Table: lattice parameter b and band gap of crystals of space group Pm that contain nitrogen

Here we look at 13 crystals of space group Pm that contain nitrogen. For each one the table gives lattice parameter b and band gap, calculated with PBEsol using SIESTA.

| crystal | b (Å) | band gap (eV) |
|---|---|---|
| Al3BN4 | 2.987 | 4.217 |
| Si5GeN8 | 2.947 | 3.867 |
| Hf3Si3N8 | 3.151 | 2.160 |
| Al3InN4 | 3.210 | 2.112 |
| Al2GaInN4 | 3.230 | 1.871 |
| Zr3Si3N8 | 3.160 | 1.859 |
| Ti3Si3N8 | 3.047 | 1.676 |
| Ge5SnN8 | 3.152 | 1.303 |
| Hf5GeN8 | 3.483 | 1.216 |
| Ga2In2AsN3 | 3.427 | 0.000 |
| Ta4NbWCN5 | 2.887 | 0.000 |
| Hf3Nb2Mo3N8 | 2.947 | 0.000 |
| Ta4Nb2CN5 | 2.897 | 0.000 |

In Ti3Si3N8 1.676 eV, Zr3Si3N8 1.859 eV, Hf3Si3N8 2.160 eV, a single element is swapped for the next member of its group. With each swap the band gap goes up. Put the band gap column next to the lattice parameter b column and no pattern appears. In this set there is no clear link between them.